Summary of Young's modulus and elastic constant C11 in crystals of space group P3m1 that contain arsenic

For 8 crystals of space group P3m1 that contain arsenic, we calculated the Young's modulus and elastic constant C11 with PET-MAD-S 1.6, using UPET 0.3.1, and collect the results here.

```
crystal      Young's modulus (GPa)  C11 (GPa)
Al2BAs3                        129      146.4
Al4SbAs3                        90      112.8
Al8Sb3As2P3                     91      113.2
Al2Ga2Sb3As                     80      100.2
Ga3As2N                        106      131.9
In8Sb3As2P3                     64       86.3
Ga8Sb3As2P3                     95      113.9
B8Sb3As2P3                     257      288.7
```

The highest elastic constant C11 in the table belongs to B8Sb3As2P3 (288.7 GPa), the lowest to In8Sb3As2P3 (86.3 GPa). If the table is ordered by elastic constant C11, it is also ordered by Young's modulus. Along the series B8Sb3As2P3 288.7 GPa, Al8Sb3As2P3 113.2 GPa, Ga8Sb3As2P3 113.9 GPa, In8Sb3As2P3 86.3 GPa, the elastic constant C11 goes up at some steps and down at others.